Below are 6 crystals of space group P-3m1 that contain nitrogen. For each, the c-axis phonon-limited resistivity at 300 K, electron mean free path at 300 K and lattice parameter a are given. The values come from r2SCAN calculations in the unnamed code.

```
crystal  c-axis phonon-limited resistivity at 300 K (μΩ cm)  electron mean free path at 300 K (nm)   a (Å)
HfTi2N3                                               23.45                                   3.63  3.0815
Zr2TiN3                                               19.98                                   3.87  3.1706
ZrTi2N3                                               18.44                                   3.94  3.0823
WMo3N4                                                64.87                                   4.80  2.8470
Zr3C2N                                                18.02                                  13.95  3.3043
Hf3C2N                                                15.35                                  16.34  3.2578
```

As a rule, the c-axis phonon-limited resistivity at 300 K is lower where the lattice parameter a is larger. The rule is not strict. Not every pair fits. For Zr2TiN3 the lattice parameter a is 3.1706 Å and the c-axis phonon-limited resistivity at 300 K is 19.98 μΩ cm. For ZrTi2N3 they are 3.0823 Å and 18.44 μΩ cm. The c-axis phonon-limited resistivity at 300 K of Zr2TiN3 is higher, although its lattice parameter a is larger. The lattice parameter a ranges from 2.8470 Å for WMo3N4 to 3.3043 Å for Zr3C2N.